# Gap between filled and empty levels and change in volume per atom of germanium-doped crystals

The calculations used PBEsol in the unnamed plane-wave code and cover 9 germanium-doped crystals. For each, the table gives the gap between filled and empty levels and change in volume per atom.

| crystal | crystal structure | defect | gap between filled and empty levels (eV) | change in volume (%) |
|---|---|---|---|---|
| TiO2 | I4_1/amd | Ge-doped, cell of 54 atoms | 2.2 | −0.2 |
| MgSiO3 | Cmcm | Ge-doped, cell of 30 atoms | 4.3 | 2.1 |
| LaSc2RuO6 | R3 | Ge-doped, cell of 40 atoms | 0.0 | −0.5 |
| SiO2 | Ibam | Ge-doped, cell of 54 atoms | 5.3 | 1.0 |
| CdCu2SiS4 | Pmn2_1 | Ge-doped, cell of 32 atoms | 0.9 | 0.9 |
| SiS2 | I-42d | Ge-doped, cell of 48 atoms | 2.8 | 0.5 |
| CdSnP2 | I-42d | Ge-doped, cell of 40 atoms | 0.4 | −1.2 |
| AlGa5As3P3 | Cm | Ge-doped, cell of 36 atoms | 0.0 | 0.1 |
| CuSbS2 | Pnma | Ge-doped, cell of 32 atoms | 0.0 | 0.3 |

Separating the 4 crystals that contain silicon from the rest gives mean gap between filled and empty levels values of 3.3 eV and 0.5 eV, respectively. Crystals with a larger gap between filled and empty levels tend to have a larger change in volume per atom as well. Ge-doped TiO2 and Ge-doped CuSbS2 run against this tendency. Ge-doped TiO2 has the larger gap between filled and empty levels of the two (2.2 eV against 0.0 eV), yet its change in volume per atom is smaller (−0.2 % against 0.3 %).